For this report, the lattice parameter b, lattice parameter a, density and band gap of 7 crystals of space group Cmcm that contain iodine were calculated with r2SCAN using GPAW 26.7.0, and the results are collected in the following table.

```
crystal	b (Å)	a (Å)	density (g/cm³)	band gap (eV)
AuI	14.14	4.1213	9.2	0.000
CuI	13.79	3.8218	6.2	0.514
TlI	13.08	4.6784	6.9	2.482
CsPbI3	15.84	4.7827	5.1	2.742
TlPbI3	15.22	4.6579	6.2	2.501
KI	13.43	4.5194	3.3	4.231
SrTlI3	15.39	4.7447	5.1	3.796
```

There is a tendency in the table for a larger band gap to go together with a lower density, even if not every crystal fits it. TlI does not follow this trend, however: its band gap is larger than that of CuI (2.482 eV against 0.514 eV), yet its density, 6.9 g/cm³, is higher than the 6.2 g/cm³ of CuI. At 9.2 g/cm³, the density of AuI is the highest in the table, whereas KI has the lowest density, with 3.3 g/cm³.